This table holds density and volume per atom for 11 crystals of space group Amm2, all calculated in SevenNet 0.13.0 at the SevenNet-0 level.

```
crystal,density (g/cm³),volume per atom (Å³)
SrCa3Zn2N4,3.813,17.2
MgZn2CdO4,4.897,14.1
KScRu2O6,5.060,12.5
Zr3TiO8,5.463,11.4
Ba2ZrTiO6,5.779,14.6
TaSbO5,6.414,14.2
In2Cu3Sn,8.027,18.6
Hf3TiO8,8.922,11.0
HfPbO3,9.879,14.6
Co5Pd3,9.900,12.9
Hf2NiCu,11.880,16.7
```

Of all entries, In2Cu3Sn shows the largest volume per atom (18.6 Å³) and Hf3TiO8 the smallest (11.0 Å³). In this set, volume per atom does not follow density in any clear way. Density is the mean atomic mass divided by the volume per atom. With mass in u and volume in Å³, multiplying by 1.6605 gives g/cm³. The 7 crystals that contain oxygen have a mean volume per atom of 13.2 Å³. The others average 16.4 Å³.